Table of mean nearest-neighbour distance and minimum direct gap for crystals that contain thallium

Below are calculated values of the mean nearest-neighbour distance and minimum direct gap for 9 crystals that contain thallium. The method is vdW-DF-cx, and the program is SIESTA. The mean atomic mass follows directly from the formula. No calculation is needed for it.

```
crystal,mean atomic mass (u),mean nearest-neighbour distance (Å),minimum direct gap (eV)
KAl2TlH8 (Cmmm),25,1.9149,2.58
KAl2TlF8 (Cmmm),37,1.9967,5.97
KAl2TlCl8 (Cmmm),48,2.5160,3.72
LaMgTlMoO6 (F-43m),56,2.1141,1.65
NaTl2RhF6 (Fm-3m),65,2.2222,1.74
TlF (CsCl type),112,2.8883,1.62
Tl3AsS3 (R3m),112,2.6314,0.67
InTlSe2 (R3m),119,2.9205,0.52
TlBiSe2 (R-3m),143,3.0489,0.20
```

Crystals with a higher mean atomic mass mostly have a larger mean nearest-neighbour distance as well. There are exceptions. LaMgTlMoO6 does not fit the pattern when set beside KAl2TlCl8. Its mean atomic mass is higher (56 u against 48 u). Its mean nearest-neighbour distance is smaller (2.1141 Å against 2.5160 Å).